Below, the longitudinal speed of sound, density, transverse speed of sound and Poisson's ratio are listed for 8 crystals that contain antimony. These values were obtained from calculations with PET-OMAD-S in UPET.

```
crystal	longitudinal speed of sound (km/s)	density (g/cm³)	transverse speed of sound (km/s)	Poisson's ratio
BSi2Sb (I-42d)	6.28	4.316	3.647	0.25
Al6Sb3AsP2 (Cm)	5.33	3.685	2.964	0.28
GaAlSb2 (Ima2)	4.16	4.899	2.378	0.26
AlGa2In2SbAs4 (Cm)	4.25	5.224	2.343	0.28
HfIrSb (half-Heusler)	4.22	13.253	2.031	0.35
SbSe3 (P4/mmm)	4.08	6.341	1.918	0.36
CuAu3Sb4 (P2/m)	3.34	10.726	1.376	0.40
Hg2BiSbAs2 (Pc)	1.89	9.126	1.001	0.31
```

Where the transverse speed of sound is higher, the longitudinal speed of sound is mostly higher too. An exception is seen with GaAlSb2 and AlGa2In2SbAs4: GaAlSb2 has the higher transverse speed of sound (2.378 km/s against 2.343 km/s), yet its longitudinal speed of sound (4.16 km/s) is lower than that of AlGa2In2SbAs4 (4.25 km/s). The longitudinal speed of sound is highest for BSi2Sb (6.28 km/s) and lowest for Hg2BiSbAs2 (1.89 km/s).